# Calculated mean nearest-neighbour distance and density of crystals that contain aluminium

The table below gives calculated mean nearest-neighbour distance and density for 13 crystals that contain aluminium, obtained with MACE-MPA-0 as implemented in MACE. Mean atomic mass depends only on the formula, so it is listed as given rather than computed.

```json
[
  {"crystal": "Al2Ni5Pt", "structure": "R-3m", "mean atomic mass (u)": 67.81, "mean nearest-neighbour distance (Å)": 2.435, "density (g/cm³)": 9.306},
  {"crystal": "Ti3AlRu4", "structure": "Im-3m", "mean atomic mass (u)": 71.86, "mean nearest-neighbour distance (Å)": 2.648, "density (g/cm³)": 8.350},
  {"crystal": "BaHfAl2O6", "structure": "R32", "mean atomic mass (u)": 46.58, "mean nearest-neighbour distance (Å)": 2.016, "density (g/cm³)": 6.875},
  {"crystal": "AlCo", "structure": "P6/mmm", "mean atomic mass (u)": 42.96, "mean nearest-neighbour distance (Å)": 2.438, "density (g/cm³)": 5.162},
  {"crystal": "Al2Rh", "structure": "antifluorite", "mean atomic mass (u)": 52.29, "mean nearest-neighbour distance (Å)": 2.541, "density (g/cm³)": 5.155},
  {"crystal": "Al3GaSb4", "structure": "P-4m2", "mean atomic mass (u)": 79.71, "mean nearest-neighbour distance (Å)": 2.685, "density (g/cm³)": 4.432},
  {"crystal": "AlGa2InP3N", "structure": "Pm", "mean atomic mass (u)": 48.52, "mean nearest-neighbour distance (Å)": 2.187, "density (g/cm³)": 4.165},
  {"crystal": "Al4Sb3P", "structure": "I-42m", "mean atomic mass (u)": 63.02, "mean nearest-neighbour distance (Å)": 2.507, "density (g/cm³)": 3.861},
  {"crystal": "Al4SbAs2N", "structure": "R3m", "mean atomic mass (u)": 49.19, "mean nearest-neighbour distance (Å)": 2.287, "density (g/cm³)": 3.836},
  {"crystal": "Al3Ga2As2P3", "structure": "R3m", "mean atomic mass (u)": 46.32, "mean nearest-neighbour distance (Å)": 2.405, "density (g/cm³)": 3.521},
  {"crystal": "LiAl5O8", "structure": "Pmna", "mean atomic mass (u)": 19.27, "mean nearest-neighbour distance (Å)": 1.845, "density (g/cm³)": 3.506},
  {"crystal": "MgAlNO", "structure": "Pmc2_1", "mean atomic mass (u)": 20.32, "mean nearest-neighbour distance (Å)": 1.896, "density (g/cm³)": 2.975},
  {"crystal": "AlP", "structure": "rock salt", "mean atomic mass (u)": 28.98, "mean nearest-neighbour distance (Å)": 2.533, "density (g/cm³)": 2.962}
]
```

At 2.685 Å, the mean nearest-neighbour distance of Al3GaSb4 is the largest in the table, whereas that of LiAl5O8, at 1.845 Å, is the smallest. In most cases, the entries with a higher mean atomic mass are also those with a larger mean nearest-neighbour distance. The trend does not hold for Al4SbAs2N and AlP. Although Al4SbAs2N has the higher mean atomic mass of the two (49.19 u versus 28.98 u), its mean nearest-neighbour distance of 2.287 Å is smaller than that of AlP (2.533 Å).